Summary of computed bulk modulus, transverse speed of sound and Poisson's ratio for crystals of space group Im-3m

The table lists the bulk modulus, transverse speed of sound and Poisson's ratio of 7 crystals of space group Im-3m, calculated with PBE in VASP. Unlike the other columns, the mean atomic mass was derived from the chemical formula rather than from the calculations.

```
crystal      bulk modulus (GPa)  transverse speed of sound (km/s)  mean atomic mass (u)  Poisson's ratio
AgSe3                        70                               2.1                 86.20           0.3156
Sc4AlRu3                    127                               3.0                 63.75           0.3050
Al4RhIr3                    222                               2.9                 98.44           0.2991
CsK3Br4                      15                               1.5                 71.23           0.2890
Li4MgHg3                     31                               1.5                 81.73           0.2730
Ba4TiSn3O12                 140                               3.7                 57.27           0.2316
Li4Mg3Bi                     28                               2.5                 38.71           0.2245
```

Among these crystals, the bulk modulus reached its maximum of 222 GPa for Al4RhIr3 and its minimum of 15 GPa for CsK3Br4. When the crystals were compared pairwise, the one with the higher bulk modulus usually also had the higher transverse speed of sound. The trend was broken by AgSe3 and Li4Mg3Bi: although the bulk modulus was higher for AgSe3 (70 GPa) than for Li4Mg3Bi (28 GPa), the transverse speed of sound of AgSe3 was lower, at 2.1 km/s against 2.5 km/s.